Volume per atom and net spin moment per atom of crystals that contain dysprosium

PBE calculations in the unnamed plane-wave code give the volume per atom and net spin moment per atom of the 11 crystals that contain dysprosium listed here.

\begin{tabular}{lrrr}
\hline
crystal & structure & volume per atom (Å³) & net moment per atom (μB) \\
\hline
DyGaO3 & R3c & 11.78 & 1.00 \\
DyTaO4 & P2/c & 12.69 & 0.83 \\
LaDyRu6C4 & P6/mmm & 12.82 & 0.41 \\
LaDyRu6BC3 & P-6m2 & 12.97 & 0.40 \\
LaDyRu6B3C & P-6m2 & 13.29 & 0.41 \\
DyAgO2 & I4\_1/amd & 14.82 & 1.25 \\
DyMnSi & Pnma & 17.70 & 2.32 \\
DyTiSi & P4/nmm & 20.82 & 1.56 \\
RbKDy2S4 & C2/m & 27.09 & 1.25 \\
DyTlTeSe & R3m & 32.35 & 1.21 \\
DyEr & WC type & 34.06 & 3.79 \\
\hline
\end{tabular}

At 34.06 Å³, the volume per atom of DyEr is the largest in the table. At 11.78 Å³, that of DyGaO3 is the smallest. As a rule, where the volume per atom is larger, the net spin moment per atom is larger too. Compare LaDyRu6BC3 with DyGaO3: volume per atom 12.97 Å³ against 11.78 Å³, net spin moment per atom 0.40 μB against 1.00 μB. The volume per atom of LaDyRu6BC3 is larger, and still its net spin moment per atom is smaller. The mean volume per atom is 13.03 Å³ among the 3 crystals that contain ruthenium and 21.41 Å³ among the rest.

Calculations of this kind do not show whether all these crystals can be made. Some exist only on paper.